Films that contain magnesium: density of states near the Fermi level, work function, mean nearest-neighbour distance and surface energy

For 6 films that contain magnesium we tabulate the density of states near the Fermi level, work function, mean nearest-neighbour distance and surface energy. These are computed results, obtained with PBE using VASP.

```json
[
  {"crystal": "MgPb(11-20)", "crystal structure": "R-3m", "film": "7.1 Å", "DOS within 0.2 eV of the Fermi level (states/eV per atom)": 0.371, "work function (eV)": 3.52, "mean nearest-neighbour distance (Å)": 3.0180, "surface energy (J/m²)": 0.429},
  {"crystal": "Mg2Zn(001)", "crystal structure": "C2/c", "film": "10.0 Å", "DOS within 0.2 eV of the Fermi level (states/eV per atom)": 0.346, "work function (eV)": 3.84, "mean nearest-neighbour distance (Å)": 2.9291, "surface energy (J/m²)": 0.564},
  {"crystal": "Li3Mg2(001)", "crystal structure": "C2/m", "film": "8.9 Å", "DOS within 0.2 eV of the Fermi level (states/eV per atom)": 0.527, "work function (eV)": 3.13, "mean nearest-neighbour distance (Å)": 2.8698, "surface energy (J/m²)": 0.697},
  {"crystal": "Mg5Au(10-10)", "crystal structure": "R32", "film": "4.6 Å", "DOS within 0.2 eV of the Fermi level (states/eV per atom)": 0.542, "work function (eV)": 3.53, "mean nearest-neighbour distance (Å)": 2.7982, "surface energy (J/m²)": 0.760},
  {"crystal": "MgNiBi(110)", "crystal structure": "half-Heusler", "film": "6.7 Å", "DOS within 0.2 eV of the Fermi level (states/eV per atom)": 0.710, "work function (eV)": 4.11, "mean nearest-neighbour distance (Å)": 2.6488, "surface energy (J/m²)": 0.823},
  {"crystal": "Mg2ZnPd(110)", "crystal structure": "Heusler", "film": "4.6 Å", "DOS within 0.2 eV of the Fermi level (states/eV per atom)": 0.528, "work function (eV)": 3.67, "mean nearest-neighbour distance (Å)": 2.7078, "surface energy (J/m²)": 0.847}
]
```

For the density of states near the Fermi level, the extremes are MgNiBi(110) (0.710 states/eV per atom) and Mg2Zn(001) (0.346 states/eV per atom), the former being the highest and the latter the lowest. As a general trend, a crystal with a larger mean nearest-neighbour distance tends to have a lower density of states near the Fermi level. The trend does not hold for MgPb(11-20) and Mg2Zn(001). Although the mean nearest-neighbour distance of MgPb(11-20) is larger (3.0180 Å against 2.9291 Å), its density of states near the Fermi level of 0.371 states/eV per atom is higher than the 0.346 states/eV per atom of Mg2Zn(001).